# Calculated electron affinity, ionisation energy and band gap of films with (11-20) faces

For 11 films with (11-20) faces, the electron affinity, ionisation energy and band gap given below were calculated with HSEsol, using VASP. These calculations used structures relaxed in advance with r2SCAN.

| crystal | crystal structure | film | electron affinity (eV) | ionisation energy (eV) | band gap (eV) |
|---|---|---|---|---|---|
| AlGeP(11-20) | P3m1 | 3.9 Å | 3.993 | 5.62 | 1.62 |
| InAs(11-20) | wurtzite | 8.6 Å | 3.900 | 5.55 | 1.65 |
| ZnHgTeSe(11-20) | R3m | 8.6 Å | 4.238 | 5.92 | 1.68 |
| Si2Ge(11-20) | P3m1 | 7.8 Å, H-capped | 3.255 | 5.07 | 1.81 |
| CdO(11-20) | wurtzite | 7.3 Å | 4.991 | 6.83 | 1.84 |
| B3SbAs2(11-20) | P3m1 | 3.5 Å | 3.880 | 5.77 | 1.89 |
| NaBeAs(11-20) | P6_3/mmc | 5.7 Å | 3.006 | 4.94 | 1.93 |
| InN(11-20) | wurtzite | 3.6 Å | 4.179 | 6.13 | 1.95 |
| AlGaSbAs(11-20) | R3m | 4.2 Å | 3.514 | 5.69 | 2.18 |
| ZnSiN2(11-20) | P3m1 | 6.1 Å | 3.616 | 6.18 | 2.56 |
| ScInO3(11-20) | R3c | 10.8 Å | 4.198 | 7.60 | 3.41 |

The ionisation energy and the electron affinity tend to increase together across the table. ZnSiN2(11-20) departs from this tendency: its ionisation energy is higher than that of AlGeP(11-20) (6.18 eV against 5.62 eV), yet its electron affinity is smaller (3.616 eV against 3.993 eV). The largest and smallest values of the electron affinity are those of CdO(11-20) (4.991 eV) and NaBeAs(11-20) (3.006 eV).